Listed here are 10 crystals that contain aluminium together with their band gaps, which were computed with PBEsol+D3 using GPAW. The geometries were taken from an earlier relaxation with r2SCAN. The mean atomic mass listed in the table is not a result of the calculations but follows directly from the chemical formula.

| crystal | mean atomic mass (u) | band gap (eV) |
|---|---|---|
| Al3SbPN (Cm) | 41.28 | 0.00 |
| AlGaIn4Bi4P2 (C222) | 121.15 | 0.00 |
| Be2AlCuS4 (I-42m) | 29.60 | 2.27 |
| Al2InSi3C3N3 (P31m) | 27.59 | 2.91 |
| Al2Ga3In4BSb10 (C2) | 97.54 | 0.00 |
| Al2GaCd3As3Se3 (Cm) | 76.88 | 0.73 |
| AlInO3 (C2/m) | 37.96 | 2.48 |
| Al3GaSb2AsP (Pm) | 62.51 | 0.76 |
| AlCuAg2 (C2/c) | 76.57 | 0.00 |
| NaAlF4 (Cmcm) | 20.99 | 6.87 |

Averaged over the 4 entries that contain gallium, the band gap is 0.37 eV, compared with 2.42 eV for the rest. In general, a higher mean atomic mass goes along with a smaller band gap in this set. Al2GaCd3As3Se3 and Al3SbPN go against this: Al2GaCd3As3Se3 has the higher mean atomic mass of the two (76.88 u against 41.28 u), yet its band gap is larger (0.73 eV against 0.00 eV).